Crystals that contain antimony: mean nearest-neighbour distance and elastic constant C12

This page collects calculated mean nearest-neighbour distance and elastic constant C12 for 9 crystals that contain antimony. The calculations used MACE-MPA-0 as implemented in MACE.

```
crystal             mean nearest-neighbour distance (Å)  C12 (GPa)
Li2NbSbO6 (R-3)                                   2.005       55.3
Na6SbAsO8 (P23)                                   2.023       22.3
LiAgSb2O6 (R32)                                   2.056       92.3
Mn3Pt3SbP2 (P-6)                                  2.479      118.3
GaAlSb2 (P-4m2)                                   2.685       21.8
CeTi2Si2Sb (P4mm)                                 2.736       67.6
PdPtBiSb (P3m1)                                   2.784       92.4
Ag3Pd3Sb2 (I-4m2)                                 2.871       96.6
La2MoSbTe2 (P-4m2)                                3.109       47.5
```

Across the table the elastic constant C12 ranges from 21.8 GPa for GaAlSb2 to 118.3 GPa for Mn3Pt3SbP2. The mean nearest-neighbour distance varies without a clear pattern when the crystals are ordered by elastic constant C12. LiAgSb2O6 and PdPtBiSb have nearly the same elastic constant C12 (92.3 GPa and 92.4 GPa) but clearly different mean nearest-neighbour distances (2.056 Å and 2.784 Å).